# Crystals that contain sulfur and their calculated transverse speed of sound, bulk modulus and minimum optical phonon frequency

Calculations with UPET at the PET-OMAD-S level supply the transverse speed of sound, bulk modulus and minimum optical phonon frequency of the 18 crystals that contain sulfur assembled in the table.

<table>
<tr><th>crystal</th><th>structure</th><th>transverse speed of sound (km/s)</th><th>bulk modulus (GPa)</th><th>min. optical phonon at Γ (cm⁻¹)</th></tr>
<tr><td>Zn4TeSe2S</td><td>Amm2</td><td>2.3</td><td>60.4</td><td>42.7</td></tr>
<tr><td>TaVS5</td><td>P-1</td><td>2.8</td><td>54.3</td><td>64.8</td></tr>
<tr><td>Pb6Te2SeS3</td><td>C2/m</td><td>1.7</td><td>47.4</td><td>22.2</td></tr>
<tr><td>Hg3TeSeS</td><td>Imm2</td><td>1.2</td><td>48.4</td><td>11.3</td></tr>
<tr><td>ZnHgTeS</td><td>R3m</td><td>1.7</td><td>52.7</td><td>29.8</td></tr>
<tr><td>MgPb2S3</td><td>Immm</td><td>2.2</td><td>58.3</td><td>−72.4</td></tr>
<tr><td>CsInS2</td><td>R-3m</td><td>2.1</td><td>46.3</td><td>55.0</td></tr>
<tr><td>LaAg2PS4</td><td>C2/m</td><td>2.1</td><td>68.3</td><td>−257.3</td></tr>
<tr><td>Be2CdS3</td><td>I-4m2</td><td>3.2</td><td>79.3</td><td>85.6</td></tr>
<tr><td>LiSbS3</td><td>R3c</td><td>2.6</td><td>49.2</td><td>97.3</td></tr>
<tr><td>Zn4CdS5</td><td>I-4m2</td><td>2.6</td><td>72.3</td><td>51.7</td></tr>
<tr><td>Pb2TeS</td><td>P4/mmm</td><td>1.7</td><td>47.2</td><td>−74.8</td></tr>
<tr><td>SnPb6S7</td><td>R-3</td><td>1.9</td><td>53.3</td><td>44.5</td></tr>
<tr><td>ScNbCS</td><td>R3m</td><td>4.2</td><td>157.5</td><td>205.7</td></tr>
<tr><td>SrWS4</td><td>I4_1/a</td><td>1.7</td><td>37.4</td><td>39.9</td></tr>
<tr><td>Cu2TeS</td><td>P3m1</td><td>1.3</td><td>74.6</td><td>29.9</td></tr>
<tr><td>Y2CdS4</td><td>I-42d</td><td>2.5</td><td>41.5</td><td>15.8</td></tr>
<tr><td>Mg2Cd2SeS3</td><td>Cmmm</td><td>2.9</td><td>73.6</td><td>56.1</td></tr>
</table>

Taken together, the entries show the minimum optical phonon frequency growing with the transverse speed of sound in most cases, so that a higher transverse speed of sound mostly goes with a higher minimum optical phonon frequency. A counterexample is provided by LaAg2PS4, whose transverse speed of sound is higher than that of Cu2TeS (2.1 km/s against 1.3 km/s) while its minimum optical phonon frequency is lower (−257.3 cm⁻¹ against 29.9 cm⁻¹). LaAg2PS4 has the lowest minimum optical phonon frequency in the table, −257.3 cm⁻¹, whereas that of ScNbCS, 205.7 cm⁻¹, is the highest. Imaginary phonon frequencies appear in the table with a negative sign. Wherever they occur, the structure in its present form is not stable.